### Calculated elastic constant C12, volume per atom and minimum optical phonon frequency of crystals that contain gallium

Calculated with PET-OMat-S in UPET 0.3.1, the elastic constant C12, volume per atom and minimum optical phonon frequency of 10 crystals that contain gallium are collected in the table below.

| crystal | structure | C12 (GPa) | volume per atom (Å³) | min. optical phonon at Γ (cm⁻¹) |
|---|---|---|---|---|
| MnGa2PbO6 | P-6m2 | 272 | 12.634 | -179.09 |
| GaIn2BBi4 | P3m1 | 27 | 33.682 | 16.60 |
| Ga4InSb3N2 | R3m | 58 | 23.123 | 19.95 |
| Ga5Sb4As | R3m | 27 | 28.776 | 33.05 |
| Ga2NiAu | P3m1 | 87 | 15.747 | 39.29 |
| GaAlAs2 | P3m1 | 42 | 23.672 | 62.69 |
| AlGa2In3P6 | P31m | 46 | 23.596 | 64.18 |
| Ga5B2N7 | R3m | 232 | 10.086 | 68.17 |
| GaCo3SnS2 | R-3m | 64 | 14.873 | 85.80 |
| GaCoCu2 | P4mm | 154 | 12.092 | 146.42 |

The largest volume per atom in the table belongs to GaIn2BBi4 (33.682 Å³), the smallest to Ga5B2N7 (10.086 Å³). Where elastic constant C12 is higher, volume per atom is usually smaller. Compare MnGa2PbO6 with Ga5B2N7. The elastic constant C12 of MnGa2PbO6 is higher (272 GPa against 232 GPa), yet its volume per atom (12.634 Å³) is larger than that of Ga5B2N7 (10.086 Å³).

Per the usual convention, the table gives imaginary phonon frequencies as negative numbers. Should any appear for a structure, that structure is unstable in the form listed. Calculations of this kind do not show whether all of these crystals can be made, and some exist only on paper.